**Computed basal-plane lattice thermal conductivity at 300 K and effective electron mass across crystals of two elements**

The table lists the basal-plane lattice thermal conductivity at 300 K and effective electron mass of 8 crystals of two elements, calculated with rev-vdW-DF2 in VASP.

| crystal | basal-plane lattice thermal conductivity at 300 K (W/(m K)) | electron mass (mₑ) |
|---|---|---|
| SnSe2 (CdI2 type) | 7 | 0.26 |
| GaSe (P-6m2) | 18 | 0.10 |
| MoTe2 (P6_3/mmc) | 23 | 0.50 |
| AlSe (P-6m2) | 28 | 0.73 |
| MoS2 (P6_3/mmc) | 88 | 0.61 |
| PdO2 (CdI2 type) | 277 | 0.73 |
| BN (P6_3/mmc) | 337 | 0.52 |
| PtO2 (CdI2 type) | 378 | 0.88 |

At 378 W/(m K), the basal-plane lattice thermal conductivity at 300 K of PtO2 is the highest in the set. That of SnSe2, 7 W/(m K), is the lowest. Where the basal-plane lattice thermal conductivity at 300 K is higher, the effective electron mass is usually larger as well. The tendency does not hold for BN and AlSe. The basal-plane lattice thermal conductivity at 300 K of BN is higher, 337 W/(m K) against 28 W/(m K), but its effective electron mass, 0.52 mₑ, is smaller than that of AlSe, 0.73 mₑ. For the 3 crystals that contain selenium, the mean basal-plane lattice thermal conductivity at 300 K is 18 W/(m K). For the remaining crystals it is 221 W/(m K).